# Crystals that contain antimony: elastic constant C12, mean nearest-neighbour distance and elastic constant C13

Listed: elastic constant C12, mean nearest-neighbour distance and elastic constant C13 of 15 crystals that contain antimony, computed with MACE-MPA-0 in MACE.

| crystal | C12 (GPa) | mean nearest-neighbour distance (Å) | C13 (GPa) |
|---|---|---|---|
| V2MnCoSb2 (R3m) | 125.4 | 2.49 | 130.69 |
| InFe2Co4Sb (R-3m) | 136.4 | 2.55 | 105.77 |
| Nb3Sb2 (R-3m) | 117.5 | 2.86 | 96.77 |
| InAg5SbO6 (P312) | 83.0 | 2.15 | 83.88 |
| PdPtBiSb (P3m1) | 92.4 | 2.78 | 75.37 |
| InNi2AuSb (P3m1) | 95.2 | 2.62 | 63.94 |
| Li2BiSbO6 (P4/m) | 125.8 | 2.09 | 48.62 |
| Al8Sb3As3P2 (P3m1) | 50.8 | 2.49 | 47.17 |
| SrCaSb4O12 (P-31m) | 98.5 | 2.07 | 43.86 |
| AlSb (NiAs type) | 42.4 | 2.87 | 43.76 |
| Ga4BSb2As3 (R3m) | 41.0 | 2.44 | 35.49 |
| CeTi2Si2Sb (P4mm) | 67.6 | 2.74 | 34.15 |
| Cd6Sb3As (R-3m) | 29.8 | 2.84 | 30.86 |
| TlSb2 (P6/mmm) | 53.4 | 3.25 | 24.57 |
| Na5AuSb2 (R-3m) | 20.3 | 3.01 | 9.14 |

Where the elastic constant C13 is higher, the elastic constant C12 is usually higher as well. The trend is not followed by InAg5SbO6 and Li2BiSbO6. The elastic constant C13 of InAg5SbO6 is higher (83.88 GPa, against 48.62 GPa for Li2BiSbO6), while the elastic constant C12 of InAg5SbO6, at 83.0 GPa, is lower than the 125.8 GPa of Li2BiSbO6. A mean elastic constant C13 of 84.53 GPa is found for the 3 crystals that contain indium, against 51.70 GPa for the rest.